For 13 crystals of three elements, the bulk modulus and mean nearest-neighbour distance were calculated with MACE-MPA-0 using MACE, and the results are collected in the table.

```
crystal    structure  bulk modulus (GPa)  mean nearest-neighbour distance (Å)
TaMoN2          Imm2              393.03                               2.2018
Sc5InN6         C2/m              186.58                               2.2366
YAlO3           Imma              178.87                               1.9755
ZrWO5             P1              161.33                               1.9173
NdFe3B4           Pm              141.23                               2.0019
DyTaO4          P2/c              138.54                               1.9912
Ti7PdSi8          Pm              135.44                               2.4611
MnFeGe4         I422               89.76                               2.5689
LaAuSe2         Pnnm               40.94                               2.6060
SrSnPb2       P4/mmm               33.40                               3.5260
La2Br3Cl3        P-6               28.32                               3.0214
Rb4HfSe4       P-43m               15.17                               2.9752
TaNbSe5         P2/m                5.34                               2.4649
```

The highest bulk modulus in the table was found for TaMoN2 (393.03 GPa), the lowest bulk modulus for TaNbSe5 (5.34 GPa). On the whole, the bulk modulus was lower where the mean nearest-neighbour distance was larger, although the tendency was not strict. TaMoN2 did not follow this tendency. Its mean nearest-neighbour distance was larger than that of ZrWO5 (2.2018 Å against 1.9173 Å), yet its bulk modulus was higher, at 393.03 GPa against 161.33 GPa. With a mean nearest-neighbour distance of 2.2018 Å for TaMoN2 and 2.2366 Å for Sc5InN6, the two crystals were close in mean nearest-neighbour distance, yet their bulk modulus came out clearly apart, at 393.03 GPa and 186.58 GPa.